## Calculated band gaps for crystals of two elements

This table holds calculated band gaps for 9 crystals of two elements. The calculations used LDA and were run in PySCF. The geometries come from a prior relaxation carried out with r2SCAN+rVV10. The mean atomic mass is fixed by the formula of each crystal, so it is not an output of the calculations.

```
crystal,mean atomic mass (u),band gap (eV)
HfS2 (CdI2 type),80.9,0.988
SnS (Pnma),75.4,0.762
GeH4 (Cmcm),15.3,0.000
BS (R-3m),21.4,1.776
SnS (P4/nmm),75.4,0.201
GeTe (P3m1),100.1,0.000
InS (R-3m),73.4,0.508
GeS (P3m1),52.3,0.433
MoTe2 (P6_3/mmc),117.0,0.738
```

Knowing the band gap of a crystal in this set says little about its mean atomic mass. The mean band gap is 0.144 eV for the 3 crystals that contain germanium and 0.829 eV for all other crystals in the table.

I expect the band gaps from LDA to be smaller than measured ones, as is usual for this method.